Below are 9 films that contain cadmium with their electron affinity and surface energy. Each value was computed in VASP at the r2SCAN level.

```
crystal            crystal structure    film  electron affinity (eV)  surface energy (J/m²)
ZnCdO2(11-20)                   P3m1  10.1 Å                    4.82                   0.80
Cd2Ag3BiO6(010)                 C2/m  15.2 Å                    5.04                   0.63
MgCdSe2(11-20)                  R-3m   3.9 Å                    3.92                   0.46
InCdSbS(11-20)                   R3m   6.6 Å                    3.89                   0.37
Cd2PCl(11-20)                   P3m1   6.4 Å                    4.10                   0.29
CdHgSeS(11-20)                  P3m1   6.4 Å                    4.18                   0.27
Cd2HgTe2Se(11-20)               P3m1   6.8 Å                    4.13                   0.25
MgZnCd3Te5(11-20)                R3m   4.5 Å                    3.13                   0.24
CdHgTeSe(11-20)                 P3m1   4.6 Å                    3.67                   0.16
```

Top of the range in surface energy: ZnCdO2(11-20), 0.80 J/m². Bottom: CdHgTeSe(11-20), 0.16 J/m². In most cases, where the electron affinity is larger, the surface energy is higher. CdHgSeS(11-20) goes against this. Its electron affinity is larger than that of MgCdSe2(11-20) (4.18 eV against 3.92 eV). Yet its surface energy is lower (0.27 J/m² against 0.46 J/m²).